**Table of maximum atomic spin moment and maximum gap near the Fermi level for arsenic-doped crystals**

Here we compare 7 arsenic-doped crystals. For each one the table gives the maximum atomic spin moment and maximum gap near the Fermi level. The values come from HSE06 calculations in VASP 6.6.1. Before these calculations we relax all structures with r2SCAN.

\begin{tabular}{lrrrr}
\hline
crystal & crystal structure & defect & max. spin moment of an atom (μB) & max. gap near the Fermi level (eV) \\
\hline
Sr3SiO & Pnma & As-doped, cell of 40 atoms & 0.02 & 0.5 \\
Si3Ge & P3m1 & As-doped, cell of 36 atoms & 0.03 & 0.7 \\
ZnAg2SiO4 & Pc & As-doped, cell of 32 atoms & 0.23 & 0.8 \\
ZnS & P6\_3mc & As-doped, cell of 48 atoms & 0.34 & 1.4 \\
SrCaO2 & R-3m & As-doped, cell of 28 atoms & 0.37 & 1.8 \\
MgO & rock salt & As-doped, cell of 54 atoms & 0.38 & 3.7 \\
MnCN2 & R-3m & As-doped, cell of 32 atoms & 4.55 & 2.5 \\
\hline
\end{tabular}

As-doped Sr3SiO shows the smallest maximum gap near the Fermi level, 0.5 eV. As-doped MgO shows the largest, 3.7 eV. The table shows a trend. The maximum gap near the Fermi level is usually larger in crystals whose maximum atomic spin moment is larger. An exception is As-doped MnCN2 against As-doped MgO. Its maximum atomic spin moment is larger (4.55 μB against 0.38 μB), yet its maximum gap near the Fermi level is smaller (2.5 eV against 3.7 eV). Group the crystals. Those that contain silicon (3 of them) average 0.7 eV in maximum gap near the Fermi level. The remaining ones average 2.4 eV.